**Calculated electron affinity, ionisation energy and band gap of films that contain nitrogen**

This table collects calculated electron affinity, ionisation energy and band gap for 12 films that contain nitrogen, obtained with vdW-DF-C09 in SIESTA 5.4.2. Before these calculations, the structures were relaxed with PBEsol.

```
crystal         crystal structure    film  electron affinity (eV)  ionisation energy (eV)  band gap (eV)
Ba3GaN3(0001)              P6_3/m   8.5 Å                     1.8                    2.36            0.6
NaSnN(11-20)               P6_3mc   5.0 Å                     1.9                    2.71            0.8
Sc4AlN5(100)                 I4/m  13.9 Å                     3.1                    3.50            0.4
Sc3In2N5(110)              I4/mmm   4.5 Å                     3.4                    4.03            0.6
ScAlN2(11-20)                P3m1  10.0 Å                     1.9                    4.21            2.3
MgGeN2(11-20)                P3m1   9.6 Å                     3.9                    4.66            0.8
GaInSbN(11-20)                R3m   3.9 Å                     3.4                    4.99            1.6
AlB3PN3(010)                   Cm   7.0 Å                     4.3                    5.10            0.8
Ga2PN(11-20)                 P3m1   3.5 Å                     3.2                    5.37            2.2
KCSN(010)                    Pbcm  16.4 Å                     1.7                    5.76            4.1
AlGa5N6(10-10)               P31m   9.5 Å                     3.9                    5.98            2.1
Si3N4(0001)                P6_3/m   5.8 Å                     3.9                    6.19            2.3
```

Of all entries, KCSN(010) has the largest band gap (4.1 eV) and Sc4AlN5(100) the smallest band gap (0.4 eV). Most crystals with a larger band gap also show a higher ionisation energy. Compared with AlB3PN3(010), ScAlN2(11-20) goes against the tendency. Its band gap is larger (2.3 eV against 0.8 eV), but its ionisation energy is lower (4.21 eV against 5.10 eV). NaSnN(11-20) and Sc3In2N5(110) also depart from the tendency. Although NaSnN(11-20) has the larger band gap of the two (0.8 eV against 0.6 eV), its ionisation energy of 2.71 eV is lower than the 4.03 eV found for Sc3In2N5(110).